Crystals of space group Pmm2: net spin moment per atom and volume per atom

For 10 crystals of space group Pmm2, we calculated the net spin moment per atom and volume per atom with PBE in VASP, and the results are listed in the table. The mean atomic mass follows from the formula of each crystal and was not calculated.

```
crystal      net moment per atom (μB)  volume per atom (Å³)  mean atomic mass (u)
CoAg2Au                          0.46                 16.28                 117.9
Fe3NiPdPt                        1.65                 13.12                  88.0
Y2Mn3CuGe4                       0.00                 17.11                  69.7
ZrCo6Mo                          0.45                 12.32                  67.6
FeCoNi2                          1.39                 11.11                  58.0
V17MnGa2Ge4                      0.00                 13.44                  56.3
V9GaSiGe                         0.10                 13.42                  52.4
Ti3Mn3Si8                        0.00                 13.69                  38.1
V2MnCr3C8                        0.00                  9.48                  29.2
V3Cr3B8                          0.00                  8.23                  28.2
```

As a rule, the crystals with a larger net spin moment per atom also have a higher mean atomic mass, though the rule is not strict. The tendency does not hold everywhere. Take V9GaSiGe and Y2Mn3CuGe4: V9GaSiGe has the larger net spin moment per atom, 0.10 μB against 0.00 μB, but its mean atomic mass of 52.4 u is lower than the 69.7 u of Y2Mn3CuGe4. The mean net spin moment per atom is 0.00 μB for the 4 crystals that contain manganese and 0.67 μB for all the others.

Not every crystal in this list is necessarily one that can be made. Calculations like these do not decide that, and some of the crystals exist only on paper.